Comparison of crystals that contain chlorine by density and effective hole mass

The table below lists the density and effective hole mass of 12 crystals that contain chlorine. All values were calculated with PBE in the unnamed plane-wave code.

```
crystal              density (g/cm³)  hole mass (mₑ)
Cd2AgCCl (P4/mmm)               6.69            0.42
ZnPb2Cl6 (I4/mmm)               5.11            0.89
CdPb2Cl6 (I4/mmm)               4.83            1.99
PbBrCl (Cmmm)                   4.82            1.13
Mn2AsCl (P-6m2)                 4.73            0.84
Cs2HgPdI3Cl3 (Fmm2)             4.48            1.47
PbCl2 (rutile)                  4.45            1.35
BaClF (P4/nmm)                  4.43            1.68
LiCuCl2 (R-3m)                  3.43            2.04
CsKSn4Cl10 (I422)               3.30            1.97
Cs4NbBiCl12 (R-3m)              3.12            3.35
K3MoCl6 (Fm-3m)                 2.24            2.90
```

The largest effective hole mass in the table belongs to Cs4NbBiCl12, at 3.35 mₑ. At the other end, Cd2AgCCl has the smallest effective hole mass, at 0.42 mₑ. By and large, the density and the effective hole mass move in opposite directions here: where the density is higher, the effective hole mass is usually smaller. The trend does not hold for CdPb2Cl6 compared with PbCl2. Although CdPb2Cl6 has the higher density, 4.83 g/cm³ against 4.45 g/cm³, its effective hole mass of 1.99 mₑ is larger than the 1.35 mₑ of PbCl2. A mean effective hole mass of 2.26 mₑ is found for the 3 crystals that contain caesium, against 1.47 mₑ for the remaining ones.

With PBE, calculated volumes usually come out slightly above measurement, and densities slightly below.